Using VASP with PBE+D3(BJ), we calculated the formation energy and volume per atom of 10 crystals that contain selenium. The table summarises these values.

| crystal | structure | formation energy (eV/atom) | volume per atom (Å³) |
|---|---|---|---|
| Re4Te3Se2S3 | P3m1 | −0.08 | 19.834 |
| Sb10Se3 | R-3m | −0.10 | 28.355 |
| GeSn2Se6 | C2/m | −0.28 | 24.608 |
| Re3SnSe2S6 | Pm | −0.30 | 19.115 |
| In3BiTe4Se2 | Cm | −0.31 | 29.107 |
| ZrPb3Se4S4 | P3m1 | −0.41 | 24.268 |
| ZrPt4Se10 | P-3m1 | −0.57 | 20.802 |
| VSeBrCl | Imm2 | −0.77 | 23.345 |
| Hf3TeSe5 | R3 | −1.24 | 25.184 |
| HfSeS | P-3m1 | −1.52 | 22.830 |

The highest formation energy in the table belongs to Re4Te3Se2S3 (−0.08 eV/atom). The lowest formation energy belongs to HfSeS (−1.52 eV/atom). The volume per atom does not follow the formation energy in any clear way across this table.